**Computed formation energy and band gap of selected crystals of space group P-43m that contain fluorine**

The formation energy and band gap shown for the following 8 crystals of space group P-43m that contain fluorine were obtained by calculation, with PBEsol as the method and GPAW 26.7.0 as the code. Unlike the other columns, the mean atomic mass is taken from the formula, not calculated.

| crystal | formation energy (eV/atom) | band gap (eV) | mean atomic mass (u) |
|---|---|---|---|
| Ti4H3F5 | -1.62 | 0.000 | 24.12 |
| Ti4H7F | -0.76 | 0.000 | 18.13 |
| MnHgF4 | -1.63 | 0.000 | 55.25 |
| TiInF4 | -2.48 | 0.000 | 39.78 |
| Ca4H7F | -1.00 | 0.884 | 15.53 |
| Mg4Cl5F3 | -2.11 | 3.406 | 27.62 |
| Ca4Cl5F3 | -2.82 | 5.098 | 32.88 |
| Sr4Cl5F3 | -2.92 | 5.137 | 48.73 |

Along the group series Mg4Cl5F3 3.406 eV, Ca4Cl5F3 5.098 eV, Sr4Cl5F3 5.137 eV, the band gap increases without a break. In most cases, a crystal whose formation energy is higher has a smaller band gap. For Ca4H7F and TiInF4, the relation is reversed. The formation energy of Ca4H7F is higher (-1.00 eV/atom against -2.48 eV/atom), but its band gap is larger (0.884 eV against 0.000 eV).

As is common for PBEsol, the calculated band gaps are likely smaller than measured ones.